How crystals that contain tantalum compare in densities

What follows are the calculated densities of 20 crystals that contain tantalum. The method was PBE, and the program was the unnamed code. No calculation was needed for the mean atomic mass. The chemical formula fixes it.

```
crystal             density (g/cm³)  mean atomic mass (u)
TaCr5N6 (Cm)                    8.4                  43.7
TaAlGe2O6 (P4/mmm)              6.4                  44.9
TaAlO4 (P-4m2)                  7.5                  45.3
Ca2TaInO6 (P4/mmm)              5.7                  47.2
TiTaV2C4 (P2/c)                 8.0                  47.3
TaInO4 (P2/c)                   8.0                  60.0
TaNb4N5 (I4/mmm)                9.5                  62.3
TaVCN (Cm)                     10.5                  64.5
TaVN2 (Imm2)                   10.9                  65.0
TiTa2NbC4 (R3m)                10.4                  68.8
TaSO (Cmmm)                     8.1                  76.3
TaInPb2O6 (P4/mmm)              9.4                  80.6
Ta2NbN3 (R32)                  12.6                  82.8
TaNi3 (Pmmn)                   12.0                  89.3
TaWSi2Ge2 (Amm2)               10.4                  94.4
HfTa2Nb2Ge5 (R3m)               9.7                 108.9
Ta5NbC3 (Cm)                   13.7                 114.9
Ta3Nb3Sb2 (Pmm2)               11.9                 133.1
Ta2MnCrW2 (C2/m)               14.9                 139.4
TaW6Mo (R-3m)                  17.6                 172.5
```

The density is highest for TaW6Mo (17.6 g/cm³) and lowest for Ca2TaInO6 (5.7 g/cm³). The mean atomic mass and the density mostly move together. A higher mean atomic mass usually comes with a higher density. Compare TaInPb2O6 with TaVCN. The mean atomic mass is 80.6 u for TaInPb2O6 and 64.5 u for TaVCN. The density is 9.4 g/cm³ for TaInPb2O6 and 10.5 g/cm³ for TaVCN. So TaInPb2O6 has the higher mean atomic mass but the lower density. Heavier atoms alone do not make a crystal dense. In TaInPb2O6, each atom claims 14.23 Å³, against 10.16 Å³ in TaVCN. That extra space leaves TaInPb2O6 with the lower density. Density is mean atomic mass over volume per atom, and here the volume wins. On average, the density is 14.3 g/cm³ for the 3 crystals that contain tungsten. For the rest, it is 9.6 g/cm³. These results say nothing about whether each crystal can be made. Some of them are purely theoretical.